### Calculated formation energy and mean nearest-neighbour distance of crystals that contain silicon

The table below lists the formation energy and mean nearest-neighbour distance of 10 crystals that contain silicon, as calculated with r2SCAN in VASP. Unlike the other columns, the mean atomic mass was taken from the formula rather than calculated.

\begin{tabular}{lrrr}
\hline
crystal & mean atomic mass (u) & formation energy (eV/atom) & mean nearest-neighbour distance (Å) \\
\hline
TiSi2C3 (P3m1) & 23.34 & -0.27 & 1.910 \\
Si3SnC2 (Cm) & 37.83 & 0.56 & 1.968 \\
SiGe (P3m1) & 50.36 & 0.02 & 2.393 \\
NiPdSi2 (Pmn2\_1) & 55.32 & -0.44 & 2.339 \\
NbMoSi2 (R-3m) & 61.26 & 0.03 & 2.514 \\
TiTaSi3Ge (C222) & 64.28 & -0.43 & 2.535 \\
Si3Ge5Sn4 (Cm) & 76.85 & 0.09 & 2.478 \\
TiTaSiGe (Pmmm) & 82.38 & -0.33 & 2.588 \\
NbWSi2 (Pmc2\_1) & 83.23 & -0.26 & 2.514 \\
Hf7NbSi8 (Pmmm) & 97.94 & -0.43 & 2.678 \\
\hline
\end{tabular}

A larger mean nearest-neighbour distance was usually found in the crystals whose mean atomic mass was higher. Compared with NbMoSi2, Si3Ge5Sn4 had a higher mean atomic mass, 76.85 u against 61.26 u, and yet a smaller mean nearest-neighbour distance, 2.478 Å against 2.514 Å, contrary to the tendency. The mean nearest-neighbour distance ranged from 1.910 Å for TiSi2C3 to 2.678 Å for Hf7NbSi8.